**Calculated net spin moments per atom of crystals that contain oxygen**

For 9 crystals that contain oxygen, we calculated net spin moments per atom with PBE+U, using Quantum ESPRESSO. The results are given in the following table. These calculations start from structures that had previously been relaxed with PBE. Unlike the other columns, the mean atomic mass is taken from the formula and not from the calculations.

| crystal | mean atomic mass (u) | net moment per atom (μB) |
|---|---|---|
| V2CdP4O14 (P-1) | 26.77 | 0.191 |
| HfVO4 (P-4m2) | 48.90 | 0.167 |
| Li2CuWMoO8 (P1) | 37.32 | 0.077 |
| MnZnO2 (C2/m) | 38.08 | 0.000 |
| Li2Mn3NiO8 (R-3m) | 26.10 | 0.786 |
| Sr2MnHgO4 (P4/mmm) | 61.85 | 0.000 |
| Li2CuMo2O8 (P-1) | 30.56 | 0.077 |
| MgCoO2 (R3m) | 28.81 | 0.750 |
| Li2CuW2O8 (P-1) | 44.08 | 0.077 |

When the crystals are compared pairwise, the one with the higher mean atomic mass mostly has the smaller net spin moment per atom. Not every pair follows the rule. For HfVO4 the mean atomic mass is 48.90 u and for Li2CuWMoO8 it is 37.32 u, yet the net spin moment per atom of HfVO4 (0.167 μB) is larger than that of Li2CuWMoO8 (0.077 μB).